### Calculated entropy at 298 K, density, Poisson's ratio and longitudinal speed of sound of crystals of three elements

Each row is one of 7 crystals of three elements. The columns give the entropy at 298 K, density, Poisson's ratio and longitudinal speed of sound. These were calculated in UPET 0.3.1 with PET-OMAD-S.

<table>
<tr><th>crystal</th><th>entropy at 298 K (J/(K·mol of atoms))</th><th>density (g/cm³)</th><th>Poisson's ratio</th><th>longitudinal speed of sound (km/s)</th></tr>
<tr><td>YCo2B2 (I4/mmm)</td><td>19.45</td><td>6.63</td><td>0.21</td><td>6.645</td></tr>
<tr><td>CaCu2Si2 (Fmmm)</td><td>27.46</td><td>4.72</td><td>0.23</td><td>6.144</td></tr>
<tr><td>GaAl3As4 (R3m)</td><td>29.39</td><td>4.09</td><td>0.27</td><td>5.302</td></tr>
<tr><td>GaAlP2 (I-42d)</td><td>24.50</td><td>3.25</td><td>0.27</td><td>6.543</td></tr>
<tr><td>Rb4Br3Cl (Pm-3m)</td><td>53.15</td><td>3.29</td><td>0.29</td><td>2.730</td></tr>
<tr><td>Al3InP4 (P-43m)</td><td>24.40</td><td>3.08</td><td>0.29</td><td>6.462</td></tr>
<tr><td>LiScPd2 (P4/mmm)</td><td>31.68</td><td>7.25</td><td>0.32</td><td>4.700</td></tr>
</table>

The entropy at 298 K ranges from 19.45 J/(K·mol of atoms) for YCo2B2 to 53.15 J/(K·mol of atoms) for Rb4Br3Cl. Crystals with a higher longitudinal speed of sound mostly have a lower entropy at 298 K. Compare GaAlP2 and Al3InP4. GaAlP2 has a higher longitudinal speed of sound, 6.543 km/s against 6.462 km/s. Yet its entropy at 298 K is higher, 24.50 J/(K·mol of atoms) against 24.40 J/(K·mol of atoms).